# Formation energy and density of states near the Fermi level of crystals that contain selenium

The formation energy and density of states near the Fermi level of 10 crystals that contain selenium are shown below. They were computed with VASP at the PBE+rVV10L level.

```
crystal     structure  formation energy (eV/atom)  DOS within 0.2 eV of the Fermi level (states/eV per atom)
InSe        NiAs type                       -0.42                                                       0.35
TaWTe2Se2        P3m1                       -0.40                                                       0.54
ReSeS           P-3m1                       -0.23                                                       0.69
Re2SeS3          P3m1                       -0.27                                                       0.83
SnTeSe          P-3m1                       -0.14                                                       0.48
NbMoTe2Se2      P-6m2                       -0.50                                                       0.79
TiWTe2Se2        P3m1                       -0.53                                                       0.41
Nb2Te3Se         P3m1                       -0.53                                                       1.06
ReWTe2Se2        P3m1                       -0.09                                                       0.58
MoSnTe2Se2      P-6m2                       -0.27                                                       0.31
```

In this table, the formation energy and the density of states near the Fermi level show no clear relation. Among these crystals, the density of states near the Fermi level is highest for Nb2Te3Se and lowest for MoSnTe2Se2. The values are 1.06 states/eV per atom and 0.31 states/eV per atom.